The maximum atomic spin moment and gap between filled and empty levels in this table came from SCAN+rVV10 calculations run in VASP, one for each of the 8 point defects in crystals that contain oxygen. Before any of this, the crystal structures had been relaxed with HSE06.

```
crystal    crystal structure                                      defect  max. spin moment of an atom (μB)  gap between filled and empty levels (eV)
HfO2                  P2_1/c                  Br-doped, cell of 24 atoms                               0.3                                     0.453
GeO2                  P3_121                  Bi-doped, cell of 27 atoms                               0.2                                     0.471
SrCa4O5                 C2/m                   P-doped, cell of 30 atoms                               0.3                                     0.530
Ga4CdO7                 C2/c  Ga vacancy (site 2 of 2), cell of 23 atoms                               0.7                                     1.101
La2MgHfO6             P2_1/c                                     4.17% N                               0.5                                     1.295
BaLa2PdO5             P4/mbm                  Fe-doped, cell of 36 atoms                               3.5                                     1.538
MgAl2O4                 Cmcm                   H-doped, cell of 70 atoms                               0.1                                     1.666
Bi2S3O12                C2/c                   P-doped, cell of 34 atoms                               0.4                                     1.942
```

Here maximum atomic spin moment did not follow gap between filled and empty levels in either direction in any clear way. For gap between filled and empty levels, the range ran from 0.453 eV for Br-doped HfO2 up to 1.942 eV for P-doped Bi2S3O12.